Crystals of space group Cm, calculated longitudinal speed of sound and Poisson's ratio

The 9 crystals of space group Cm in the table come with their longitudinal speed of sound and Poisson's ratio. These are MACE-MPA-0 results from MACE.

```
crystal      longitudinal speed of sound (km/s)  Poisson's ratio
Li2GeSe3                                   2.96             0.31
ZrHfInTlO6                                 3.58             0.30
Al3In2SbAs4                                4.50             0.31
Al2Ga5InAs8                                4.72             0.30
FeCoPd2                                    4.88             0.34
Ta2Nb2AsP3                                 6.26             0.26
YAl2GaO6                                   6.50             0.40
Al4CoNi3Si4                                6.51             0.37
ScAl2GaO6                                  8.07             0.30
```

The highest Poisson's ratio in the table belongs to YAl2GaO6, at 0.40. The lowest belongs to Ta2Nb2AsP3, at 0.26. Knowing the Poisson's ratio tells little about the longitudinal speed of sound here. Averaged over the 3 crystals that contain arsenic, the Poisson's ratio is 0.29. For the rest it is 0.34.